## Values of density of states near the Fermi level and Fermi velocity for a set of crystals of space group P4/mmm that contain palladium

This table lists the density of states near the Fermi level and Fermi velocity of 13 crystals of space group P4/mmm that contain palladium. All values were calculated with PBE in VASP 6.6.1.

| crystal | DOS within 0.2 eV of the Fermi level (states/eV per atom) | mean Fermi velocity (×10⁵ m/s) |
|---|---|---|
| Mn2PdIr | 0.726 | 3.13 |
| HgPd | 0.282 | 9.36 |
| Fe2PdRh | 1.061 | 3.20 |
| Zn2PdPt | 0.321 | 7.78 |
| ZrPdSi2 | 0.466 | 5.31 |
| La2ZnPd | 0.999 | 3.67 |
| TiCdPd2 | 0.817 | 3.22 |
| Zn2NiPd | 0.423 | 5.74 |
| PdRuSi2 | 0.443 | 5.10 |
| CoPd | 1.265 | 3.20 |
| PdIrSi2 | 0.690 | 4.64 |
| PdPtSi2 | 0.371 | 8.10 |
| CoPdSi2 | 0.705 | 4.10 |

Now compare Fermi velocity and density of states near the Fermi level. Crystals with a higher Fermi velocity mostly have a lower density of states near the Fermi level. This is a tendency, not a strict rule. Not every pair follows the trend. For La2ZnPd the Fermi velocity is 3.67 ×10⁵ m/s and the density of states near the Fermi level is 0.999 states/eV per atom. For Mn2PdIr they are 3.13 ×10⁵ m/s and 0.726 states/eV per atom. So La2ZnPd has the higher Fermi velocity, but its density of states near the Fermi level is higher.